**Computed substitution energy and distance to the site's neighbours for a set of point defects in crystals that contain selenium**

We calculated the substitution energy and distance to the site's neighbours of 18 point defects in crystals that contain selenium with r2SCAN+rVV10, using the unnamed code, and the results are collected in the following table.

\begin{tabular}{lrrrr}
\hline
crystal & crystal structure & defect & substitution energy (eV) & mean distance to neighbours (Å) \\
\hline
Pb6Te2Se3S & P3m1 & In-doped, cell of 36 atoms & 0.62 & 2.99 \\
Bi3Se4 & R-3m & I-doped, cell of 28 atoms & 0.90 & 3.27 \\
Mo3Se4 & R-3 & Ti-doped, cell of 28 atoms & -1.56 & 2.75 \\
GeSnSeS & Pm & Ga-doped, cell of 32 atoms & 0.17 & 2.47 \\
Zn3Hg2Se5 & R3m & Cd-doped, cell of 30 atoms & 0.13 & 2.64 \\
BiSb5Te6Se3 & Cm & Si-doped, cell of 30 atoms & 0.99 & 2.77 \\
Ag3SeNO3 & R3c & Bi-doped, cell of 32 atoms & 1.32 & 2.05 \\
TiSe2 & CdI2 type & Mo-doped, cell of 27 atoms & 2.61 & 2.58 \\
Sn4Pb2Se3S3 & Pm & Bi-doped, cell of 24 atoms & 1.83 & 3.08 \\
Mo4Te4Se3S & P3m1 & Br-doped, cell of 36 atoms & 0.45 & 2.61 \\
Mo3TeSeS4 & Cm & I-doped, cell of 45 atoms & 2.32 & 2.73 \\
WSe2 & P6\_3/mmc & Fe-doped, cell of 24 atoms & 2.32 & 2.47 \\
WMo3Te7Se & P3m1 & As-doped, cell of 48 atoms & 0.68 & 2.53 \\
Ta2MoTe2Se4 & P3m1 & Sb-doped, cell of 36 atoms & 1.17 & 2.77 \\
W3MoTe4Se4 & Pm & As-doped, cell of 24 atoms & 0.62 & 2.61 \\
W2Mo2Te5Se2S & Cm & As-doped, cell of 24 atoms & 0.62 & 2.53 \\
W2TeSe3 & Imm2 & V-doped, cell of 24 atoms & -0.48 & 2.50 \\
Pd2Te2SeS & P3m1 & I-doped, cell of 36 atoms & 0.16 & 2.86 \\
\hline
\end{tabular}

Among the crystals considered, Mo-doped TiSe2 has the highest substitution energy (2.61 eV) and Ti-doped Mo3Se4 the lowest (-1.56 eV). In the present data, the distance to the site's neighbours gives no reliable indication of the substitution energy. A similar distance to the site's neighbours does not imply a similar substitution energy, as Ti-doped Mo3Se4 (2.75 Å, -1.56 eV) and I-doped Mo3TeSeS4 (2.73 Å, 2.32 eV) show. Only neutral defects are treated, and their energies are referenced to the pure elements, with which atoms are exchanged.